The elastic constants C11 of 18 crystals that contain aluminium are tabulated below. I obtained them from calculations with PBEsol, carried out in VASP 6.6.1. I derived the mean atomic mass from each formula. It is not an output of the calculations.

```
crystal              mean atomic mass (u)  C11 (GPa)
ScAlN2 (P-4m2)                      24.99     295.29
AlGaO3 (R3c)                        28.94     427.06
AlBAsN (P3m1)                       31.68     335.06
Ti4AlSiN2 (P-6m2)                   34.32     313.35
Al3AsP2 (P3m1)                      36.30     148.54
AlInO3 (R3c)                        37.96     375.91
Y2AlN3 (P6_3mc)                     41.14     180.42
ZrAl2 (cubic Laves)                 48.40     256.85
TiNbAl2 (I-4m2)                     48.68     193.48
Ti3AlCu2 (P4/mmm)                   49.61     165.77
Al4Sb2AsP (I-42m)                   57.17      96.25
AlIn2AsN2 (I-4m2)                   59.93     165.64
Mg2AlAgSe4 (I-42m)                  62.42      68.27
YAlAs2 (P4/mmm)                     66.43     143.37
AlGa3SbAs3 (P3m1)                   72.83     107.11
Rb2AlInSe4 (I-42m)                  78.58      40.65
AlIn3As4 (P3m1)                     83.89      98.04
AlNiPt (I4mm)                       93.58     274.29
```

Elastic constant C11 and mean atomic mass broadly move in opposite directions. Most crystals with a higher elastic constant C11 have a lower mean atomic mass. An example against the trend: AlNiPt has a higher elastic constant C11 than Al4Sb2AsP, 274.29 GPa compared with 96.25 GPa, and still a higher mean atomic mass, 93.58 u compared with 57.17 u.

TiNbAl2 and Al3AsP2 are a second exception: TiNbAl2 has the higher elastic constant C11 (193.48 GPa against 148.54 GPa), yet its mean atomic mass of 48.68 u is higher than the 36.30 u of Al3AsP2. AlGaO3 has the highest elastic constant C11 in the table, at 427.06 GPa, and Rb2AlInSe4 the lowest elastic constant C11, at 40.65 GPa.